## Elastic constant C44, elastic constant C11 and mean nearest-neighbour distance: crystals of four elements

This table holds calculated elastic constant C44, elastic constant C11 and mean nearest-neighbour distance for 18 crystals of four elements. The method is SevenNet-0, and the program is SevenNet.

| crystal | structure | C44 (GPa) | C11 (GPa) | mean nearest-neighbour distance (Å) |
|---|---|---|---|---|
| Mg2Ti3GaO8 | R-3m | 51.9 | 211 | 2.005 |
| HfTiCO | P4/mmm | 68.3 | 355 | 2.211 |
| CsLaPb2O6 | P4/mmm | 45.1 | 189 | 2.335 |
| Ce2NbVO8 | I-4 | 17.3 | 133 | 1.966 |
| Zr2TiSiO8 | I-4 | 38.7 | 315 | 1.829 |
| CsNaBeF4 | P6_3 | 12.4 | 32 | 1.881 |
| CaNi4Si2Pb | P-6m2 | 20.9 | 160 | 2.479 |
| GeSn3TeS7 | R3m | 15.8 | 54 | 2.545 |
| Na2TaNbO6 | R3 | 40.5 | 199 | 2.030 |
| Ni3SnPbS2 | R-3m | 24.6 | 92 | 2.359 |
| Zn2Hg2SeS3 | P3m1 | 11.3 | 73 | 2.450 |
| LaYCr2O6 | P4/mmm | 50.5 | 322 | 2.097 |
| Cd8Te4Se3S | P3m1 | 8.9 | 48 | 2.700 |
| Zn2In2CdO6 | R3m | 31.0 | 186 | 2.071 |
| BaLaAlO4 | I4mm | 57.7 | 199 | 2.145 |
| ZrHfCO | P4/mmm | 85.3 | 404 | 2.305 |
| Y2ScAlO6 | P-6m2 | 89.5 | 231 | 2.030 |
| Sr2ScBiO6 | P4/mmm | 26.1 | 245 | 2.228 |

Crystals with a higher elastic constant C44 mostly have a higher elastic constant C11 too. BaLaAlO4 and Zr2TiSiO8 go against this. BaLaAlO4 has the higher elastic constant C44, 57.7 GPa to 38.7 GPa, while its elastic constant C11 of 199 GPa is lower than the 315 GPa of Zr2TiSiO8. A further exception is CsLaPb2O6 compared with Sr2ScBiO6. By elastic constant C44, CsLaPb2O6 comes out ahead with 45.1 GPa against 26.1 GPa. Its elastic constant C11 is nonetheless lower, 189 GPa against 245 GPa. Split the table: 12 crystals contain oxygen. Their mean elastic constant C44 is 50.2 GPa, against 15.7 GPa for the rest.

Not all of these crystals are necessarily makeable, and the calculations do not show which are. Some exist only on paper.